The values of work function and density of states near the Fermi level in this table are calculated, not measured. They come from r2SCAN runs in VASP for 18 films with (111) faces. Structures were relaxed beforehand with PBE.

| crystal | crystal structure | film | work function (eV) | DOS within 0.2 eV of the Fermi level (states/eV per atom) |
|---|---|---|---|---|
| ZrIr3(111) | Cu3Au type | 11.5 Å | 4.7 | 0.92 |
| LiPd3(111) | Cu3Au type | 9.0 Å | 4.7 | 1.08 |
| Fe3Pt2Os3(111) | – | 9 Å, Os at the surface | 5.6 | 0.94 |
| Ir4Ru2P3(111) | – | 10 Å, Ru at the surface | 4.7 | 0.71 |
| AlCu(111) | – | 8 Å, Al at the surface | 4.0 | 0.29 |
| La2CeSn9(111) | – | 8 Å, La at the surface | 3.9 | 0.73 |
| Ni3Au3Pd2(111) | – | 8 Å, Au at the surface | 5.3 | 0.82 |
| LiZn(111) | – | 14 Å, Li at the surface | 2.9 | 0.32 |
| Cs2TaCl6(111) | Fm-3m | 18.4 Å | 3.2 | 1.04 |
| Fe3Pd(111) | Cu3Au type | 8.6 Å | 4.7 | 1.12 |
| Zr3Al(111) | Cu3Au type | 5.1 Å | 4.0 | 1.94 |
| Ru(111) | fcc | 13.2 Å | 5.0 | 1.28 |
| LaBi3(111) | Cu3Au type | 11.6 Å | 3.9 | 0.61 |
| FePd3(111) | Cu3Au type | 9.0 Å | 4.9 | 0.64 |
| K(111) | bcc | 12.1 Å | 2.2 | 0.72 |
| PdSe2(111) | Pa-3 | 7.2 Å | 5.6 | 0.65 |
| Cu(111) | fcc | 12.6 Å | 4.8 | 0.30 |
| Fe3Pt(111) | Cu3Au type | 8.6 Å | 4.9 | 1.16 |

The density of states near the Fermi level is highest for Zr3Al(111), with 1.94 states/eV per atom. It is lowest for AlCu(111), with 0.29 states/eV per atom. In this set, the work function does not follow the density of states near the Fermi level in any clear way. Ir4Ru2P3(111) and K(111) have nearly the same density of states near the Fermi level, at 0.71 states/eV per atom and 0.72 states/eV per atom. Their work function differs clearly, at 4.7 eV and 2.2 eV.